## Longitudinal speed of sound, Poisson's ratio and density of states at the Fermi level of crystals of two elements, calculated values

For 6 crystals of two elements, the longitudinal speed of sound, Poisson's ratio and density of states at the Fermi level were computed with PBE in VASP 6.6.1. The table shows them. The mean atomic mass column comes from the formula, not from the calculations.

```
crystal    structure  longitudinal speed of sound (km/s)  mean atomic mass (u)  Poisson's ratio  DOS at the Fermi level (states/eV per atom)
VN           WC type                              10.400                  32.5           0.1922                                        0.136
CoSi2         I4/mmm                               7.143                  38.4           0.3104                                        0.297
NbC        rock salt                               8.595                  52.5           0.2264                                        0.375
NbN        rock salt                               7.689                  53.5           0.3130                                        0.435
GeSn       NiAs type                               3.269                  95.7           0.3524                                        0.465
InBi     zinc blende                               2.685                 161.9           0.3085                                        0.105
```

The Poisson's ratio is highest for GeSn (0.3524) and lowest for VN (0.1922). On the whole, the Poisson's ratio is higher where the density of states at the Fermi level is higher. VN and InBi go against this. The density of states at the Fermi level of VN is higher (0.136 states/eV per atom against 0.105 states/eV per atom), but its Poisson's ratio is lower (0.1922 against 0.3085).